Mean nearest-neighbour distance, in-plane Young's modulus, electron affinity and ionisation energy of sheets that contain bromine

In the table below, 7 sheets that contain bromine are listed together with their mean nearest-neighbour distance, in-plane Young's modulus, electron affinity and ionisation energy, which were calculated with PBE using GPAW 26.7.0.

| crystal | mean nearest-neighbour distance (Å) | in-plane Young's modulus (N/m) | electron affinity (eV) | ionisation energy (eV) |
|---|---|---|---|---|
| InBr | 3.02 | 11.9 | 2.65 | 5.044 |
| SnPbBr4 | 3.04 | 14.6 | 4.32 | 6.537 |
| CaBr2 | 2.93 | 20.3 | 2.59 | 7.610 |
| ZnCdBr4 | 2.69 | 24.5 | 3.86 | 7.152 |
| SnBrN | 2.35 | 112.4 | 5.01 | 6.323 |
| ZrBrN | 2.36 | 129.8 | 4.66 | 6.467 |
| GeBrN | 2.19 | 152.7 | 4.96 | 6.426 |

As a rule, the crystals with the higher in-plane Young's modulus are those with the smaller mean nearest-neighbour distance. This does not hold for SnPbBr4 and InBr. The in-plane Young's modulus of SnPbBr4 is higher (14.6 N/m against 11.9 N/m), but its mean nearest-neighbour distance is larger (3.04 Å against 3.02 Å). The 3 crystals that contain nitrogen have a mean in-plane Young's modulus of 131.6 N/m, the others one of 17.8 N/m. Of the crystals listed, GeBrN has the highest in-plane Young's modulus, at 152.7 N/m, and InBr the lowest, at 11.9 N/m.